## Computed effective hole mass, minimum direct gap and effective electron mass for a set of crystals of space group I-42m that contain oxygen

Using r2SCAN+rVV10 as implemented in VASP, we computed the effective hole mass, minimum direct gap and effective electron mass of 6 crystals of space group I-42m that contain oxygen, and the table shows them side by side. All geometries had first been relaxed with r2SCAN, a different method from the one used here. The mean atomic mass is not a calculated result. It follows directly from the chemical formula.

| crystal | hole mass (mₑ) | minimum direct gap (eV) | electron mass (mₑ) | mean atomic mass (u) |
|---|---|---|---|---|
| HfSn3O8 | 1.6 | 2.63 | 0.25 | 55.22 |
| KLaZr2O6 | 1.3 | 4.21 | 4.17 | 45.64 |
| K2CaSiO4 | 2.7 | 4.29 | 0.50 | 26.29 |
| SrCaZr2O6 | 1.1 | 4.31 | 0.88 | 40.61 |
| SrCaHf2O6 | 1.1 | 4.79 | 0.79 | 58.07 |
| Na2CaSiO4 | 4.0 | 5.17 | 0.47 | 22.27 |

Where the mean atomic mass is higher, the effective hole mass is usually smaller. One pair that goes against it is HfSn3O8 and SrCaZr2O6. Although HfSn3O8 has the higher mean atomic mass, 55.22 u compared with 40.61 u, its effective hole mass of 1.6 mₑ is larger than the 1.1 mₑ of SrCaZr2O6.